## A data brief on films with (100) faces: ionisation energy, minimum direct gap and electron affinity

The ionisation energy, minimum direct gap and electron affinity shown for the following 7 films with (100) faces were obtained by calculation, with TM as the method and VASP 6.6.1 as the code. All geometries had been relaxed with HSE06 prior to the calculations reported here.

\begin{tabular}{lrrrrr}
\hline
crystal & crystal structure & film & ionisation energy (eV) & minimum direct gap (eV) & electron affinity (eV) \\
\hline
MgF2(100) & rutile & 13.9 Å & 9.6 & 6.6 & 3.097 \\
Mg2ZnSe2S(100) & Cmc2\_1 & 18.5 Å & 6.1 & 2.8 & 3.305 \\
ScZrTaO6(100) & P4\_2nm & 9.6 Å & 7.6 & 3.7 & 3.970 \\
CdSn4Se5(100) & I4/m & 9.3 Å & 4.4 & 1.0 & 3.751 \\
SrAlGaS4(100) & P4/nbm & 11.0 Å & 6.4 & 3.1 & 3.402 \\
Mg2ZnCdSe4(100) & I-42m & 14.8 Å & 6.1 & 0.9 & 5.201 \\
Sn2Te5(100) & C2/m & 17.5 Å & 4.7 & 0.9 & 3.798 \\
\hline
\end{tabular}

As a rule, the ionisation energy is higher where the minimum direct gap is larger, though the trend is not strict. One exception is CdSn4Se5(100). Its minimum direct gap of 1.0 eV is larger than the 0.9 eV of Mg2ZnCdSe4(100), but its ionisation energy, 4.4 eV, is lower than that of Mg2ZnCdSe4(100), 6.1 eV.